Using HSE06 as implemented in the unnamed code, the volume per atom and minimum direct gap of 16 crystals that contain silicon were calculated. The results are shown below.

```
crystal        structure  volume per atom (Å³)  minimum direct gap (eV)
Ag2SiTe3          Cmc2_1                30.650                      1.4
SiSn                P3m1                27.100                      0.9
Cd2SiSnP4            I-4                23.305                      2.0
ZnCdSi2As4           I-4                22.828                      1.7
ZnAg2SiSe2S2          C2                22.648                      2.0
Cu2HgSiTeSeS2         Cm                22.474                      1.3
SiPbP2             I-42d                22.443                      0.8
Si3P4             P6_3/m                21.355                      0.6
BeCdSi2As4           I-4                21.344                      1.8
Sr2SiO4           I4/mmm                11.943                      6.3
Cd2SiO4           I4/mmm                10.411                      3.7
CdSiO3               R-3                10.317                      4.3
SiC               P6_3mc                10.280                      4.1
SiGe2SnO8           Immm                 9.592                      4.2
MgSiO3              Cmcm                 8.088                      7.1
SiO2              rutile                 7.751                      7.8
```

SiO2 shows the largest minimum direct gap in the table (7.8 eV), while the smallest belongs to Si3P4 (0.6 eV). Where the minimum direct gap is larger, the volume per atom is mostly smaller. For Cd2SiSnP4 (minimum direct gap 2.0 eV, volume per atom 23.305 Å³) and Si3P4 (minimum direct gap 0.6 eV, volume per atom 21.355 Å³), the tendency fails: the larger minimum direct gap belongs to Cd2SiSnP4, yet its volume per atom is larger.